For 14 crystals of space group R3m that contain carbon, volume per atom, density and formation energy were computed with PBE, using VASP 6.6.1, and are collected below.

```
crystal     volume per atom (Å³)  density (g/cm³)  formation energy (eV/atom)
ZrSi7C8                   11.182            3.563                       -0.17
ZrSi4C5                   11.639            3.761                       -0.12
TiV2Si2C5                 11.423            3.866                       -0.05
VSiC2                     11.064            3.866                        0.05
Si4GeSnC4                 13.336            4.379                        0.29
Si2Ge3C3                  14.032            4.587                        0.46
TiMo2Si2C5                11.921            4.959                        0.07
ZrGeSn3C3                 19.157            6.025                        0.56
TiVMoC2                   11.222            6.475                       -0.52
HfAlSiC                   14.401            7.079                       -0.28
NbTlGeC                   21.705            7.305                        0.38
TiW2Si2C5                 11.979            7.372                        0.10
Ge4Pb7C3                  27.065            7.787                        0.90
TiTaSiC                   13.626            8.193                       -0.59
```

Set side by side, volume per atom and density mostly move in the same direction, a larger volume per atom going with a higher density. Compared with TiVMoC2, Si4GeSnC4 has a larger volume per atom, 13.336 Å³ against 11.222 Å³, and nevertheless a lower density, 4.379 g/cm³ against 6.475 g/cm³. Also off the trend are ZrGeSn3C3 and TiW2Si2C5. The volume per atom of ZrGeSn3C3 is larger (19.157 Å³ against 11.979 Å³), while its density is lower than that of TiW2Si2C5 (6.025 g/cm³ against 7.372 g/cm³). The density follows from dividing the mean atomic mass by the volume per atom. Using u and Å³, multiply by 1.6605 to get g/cm³. The volume per atom of TiMo2Si2C5 is 11.921 Å³, close to the 11.979 Å³ of TiW2Si2C5, yet the density is 4.959 g/cm³ for one and 7.372 g/cm³ for the other.